Distance to the site's neighbours and change in volume per atom, point defects in crystals that contain magnesium

Calculated distance to the site's neighbours and change in volume per atom for 13 point defects in crystals that contain magnesium. Method PBEsol, program Quantum ESPRESSO 7.5.

| crystal | crystal structure | defect | mean distance to neighbours (Å) | change in volume (%) |
|---|---|---|---|---|
| Mg3ZnO4 | Pm-3m | Li-doped, cell of 32 atoms | 2.1486 | -1.177 |
| MgSi2B2 | Pnnm | 25% N | 1.6355 | -10.558 |
| MgZn4O5 | I-4m2 | 12.5% Al | 1.8027 | 0.054 |
| Mg2Cd4TeSe5 | P3m1 | Zn-doped, cell of 48 atoms | 2.5448 | -0.642 |
| MgCd4Se4S | Imm2 | 25% As | 2.6329 | -0.615 |
| MgZn2CdO4 | Pm | N-doped, cell of 32 atoms | 2.0513 | 0.140 |
| Mg3Bi | Cu3Au type | 25% Cd | 3.1184 | -2.583 |
| MgZnCdO3 | Cm | 16.7% La | 2.2741 | 3.750 |
| Mg5Au | R32 | Cu-doped, cell of 24 atoms | 3.0148 | -0.281 |
| MgZn3O4 | P3m1 | 6.25% N | 1.9318 | -0.164 |
| Mg6ZnS7 | R-3m | 16.7% Al | 2.5019 | -0.405 |
| MgNi4O8 | R-3m | Ag-doped, cell of 26 atoms | 2.1368 | 4.523 |
| MgAl2C2 | P-3m1 | 25% P | 2.3973 | 13.725 |

MgAl2C2 with 25% P has the largest change in volume per atom in the table, 13.725 %. MgSi2B2 with 25% N has the smallest, -10.558 %. No clear relation between change in volume per atom and distance to the site's neighbours in this table.